This table gives calculated formation energy and lattice parameter a for 10 crystals of space group I-42d. The method is AM05, and the calculations were done in SIESTA.

```
crystal  formation energy (eV/atom)   a (Å)
GeSnN2                         0.21  5.6273
ZnSnSb2                        0.03  6.3283
GeSnP2                         0.16  6.6645
GeSnAs2                        0.14  6.9573
InSn3                          0.01  8.2778
GaAgTe2                       −0.21  6.3427
Sn3Sb                          0.00  8.3481
Sn3Bi                          0.02  8.4559
InCuSe2                       −0.37  5.8175
GeSn3                          0.06  8.0304
```

The lattice parameter a does not follow the formation energy in any consistent way here. The mean formation energy is 0.14 eV/atom for the 4 crystals that contain germanium and −0.09 eV/atom for all others. Down the group, the formation energy falls at each step: GeSnN2 0.21 eV/atom, GeSnP2 0.16 eV/atom, GeSnAs2 0.14 eV/atom.